Using SIESTA with vdW-DF2, the density of states near the Fermi level and work function were calculated for 11 films with (001) faces, and the table below presents them side by side. The structures used here were not relaxed with the same method but had been relaxed beforehand with PBEsol.

```
crystal        crystal structure                     film  DOS within 0.2 eV of the Fermi level (states/eV per atom)  work function (eV)
HfC(001)               rock salt                   11.5 Å                                                       0.15                4.11
TiC(001)                       –  11 Å, Ti at the surface                                                       0.16                4.66
Zr2Ti3C5(001)                  –  11 Å, Zr at the surface                                                       0.22                3.55
Ti3Nb2C5(001)                  –  11 Å, Nb at the surface                                                       0.24                3.58
NiSi(001)                  P2_13                    8.9 Å                                                       0.32                4.73
Ti3V2C5(001)                   –   11 Å, V at the surface                                                       0.32                4.31
TaTeS(001)                 I-4m2                   15.7 Å                                                       0.52                4.89
Hf2TiN3(001)                Immm                   18.7 Å                                                       0.52                3.30
LaNiBN(001)               P4/nmm                   14.7 Å                                                       0.52                2.04
TiSiGe(001)                 C2/c                    8.6 Å                                                       0.80                3.76
TiTa2Si6(001)               C222                    6.6 Å                                                       0.96                4.07
```

Knowing the density of states near the Fermi level of a crystal in this table tells us little about its work function, since the two are not related in any evident way. The 5 crystals that contain carbon have a mean density of states near the Fermi level of 0.22 states/eV per atom, compared with 0.61 states/eV per atom for the remaining ones. Of all the crystals in the table, TiTa2Si6(001) has the highest density of states near the Fermi level, at 0.96 states/eV per atom, whereas HfC(001) has the lowest density of states near the Fermi level, at 0.15 states/eV per atom.